**Calculated ionisation energy, electron affinity and minimum direct gap for films that contain zinc**

This entry records ionisation energy, electron affinity and minimum direct gap of 10 films that contain zinc. The values were calculated with PBEsol+D3(BJ), using SIESTA. Before these calculations, the structures had been relaxed with PBEsol.

| crystal | crystal structure | film | ionisation energy (eV) | electron affinity (eV) | minimum direct gap (eV) |
|---|---|---|---|---|---|
| MgZnCd3Te5(11-20) | R3m | 4.5 Å | 5.46 | 2.975 | 2.490 |
| ZnHgSe2(100) | – | 11 Å, Se at the surface | 5.41 | 4.321 | 1.088 |
| K4ZnAs2(11-20) | R-3m | 11.4 Å | 2.27 | 1.661 | 0.633 |
| ZnSnO3(0001) | R-3 | 9.4 Å | 6.85 | 4.622 | 2.234 |
| InGaZnO4(11-20) | R3m | 5.0 Å | 5.83 | 4.609 | 1.281 |
| Zn3Hg3Te2Se4(100) | – | 11 Å, Te at the surface | 4.79 | 4.126 | 0.668 |
| ZnCd3Se4(010) | Cm | 6.3 Å | 5.81 | 3.742 | 2.071 |
| ZnSiCS(11-20) | R3m | 9.9 Å | 4.88 | 3.895 | 1.165 |
| ZnCdTe2(11-20) | R3m | 8.8 Å | 5.31 | 3.464 | 1.843 |
| Mg3ZnO4(010) | C2/m | 6.0 Å | 4.53 | 2.944 | 1.589 |

Of the crystals listed, ZnSnO3(0001) had the largest electron affinity, 4.622 eV, and K4ZnAs2(11-20) the smallest electron affinity, 1.661 eV. On the whole, a higher ionisation energy went with a larger electron affinity in this table. MgZnCd3Te5(11-20) and Zn3Hg3Te2Se4(100) did not fit the tendency. MgZnCd3Te5(11-20) had the higher ionisation energy, 5.46 eV against 4.79 eV, and still the smaller electron affinity, 2.975 eV against 4.126 eV. A similar ionisation energy (5.46 eV for MgZnCd3Te5(11-20), 5.41 eV for ZnHgSe2(100)) did not mean a similar electron affinity, which came out as 2.975 eV and 4.321 eV.